Below we give the band gaps for 8 crystals that contain molybdenum, as calculated with TPSS in Quantum ESPRESSO. The crystal structures come from a prior relaxation with PBE+D3(BJ). The mean atomic mass column reflects the composition only and is not a result of the calculations.

\begin{tabular}{lrr}
\hline
crystal & mean atomic mass (u) & band gap (eV) \\
\hline
Ti2WMoS8 (Pmm2) & 52.67 & 0.000 \\
NbMoS4 (P-6m2) & 52.85 & 0.000 \\
MoS2 (R-3m) & 53.36 & 0.000 \\
NbWMo2S8 (Pmm2) & 60.43 & 0.000 \\
MoS2 (R3m) & 53.36 & 0.772 \\
MoS2 (P6\_3/mmc) & 53.36 & 0.783 \\
WMo3S8 (Imm2) & 60.68 & 0.799 \\
W3MoS8 (Imm2) & 75.33 & 0.841 \\
\hline
\end{tabular}

Although the mean atomic mass of NbMoS4 (52.85 u) is close to that of MoS2 (P6_3/mmc) (53.36 u), their band gap differs clearly, at 0.000 eV and 0.783 eV. The mean atomic mass and the band gap follow a common trend: where the mean atomic mass is higher, the band gap is usually larger too. The trend does not hold for NbWMo2S8 and MoS2 (R3m). Although the mean atomic mass of NbWMo2S8 is higher (60.43 u against 53.36 u), its band gap is smaller (0.000 eV against 0.772 eV).